Table of Young's modulus and mean nearest-neighbour distance for crystals of space group P-6m2

Here are Young's modulus and mean nearest-neighbour distance for 8 crystals of space group P-6m2. The calculations used HSE06 and were carried out in the unnamed plane-wave code.

| crystal | Young's modulus (GPa) | mean nearest-neighbour distance (Å) |
|---|---|---|
| CrMoP2 | 411 | 2.3536 |
| VRuGe | 197 | 2.5176 |
| RuMoGe | 272 | 2.5496 |
| TaRuGe | 266 | 2.5887 |
| Sr2NiCuP2 | 108 | 2.5940 |
| BaSrO2 | 97 | 2.6313 |
| Sr2NiCuAs2 | 94 | 2.6741 |
| Sr2NiCuSb2 | 73 | 2.8301 |

A larger mean nearest-neighbour distance tends to go with a lower Young's modulus. RuMoGe and VRuGe are one exception to this. The mean nearest-neighbour distance of RuMoGe is larger (2.5496 Å against 2.5176 Å). Its Young's modulus is higher (272 GPa against 197 GPa). The mean nearest-neighbour distance ranges from 2.3536 Å for CrMoP2 to 2.8301 Å for Sr2NiCuSb2.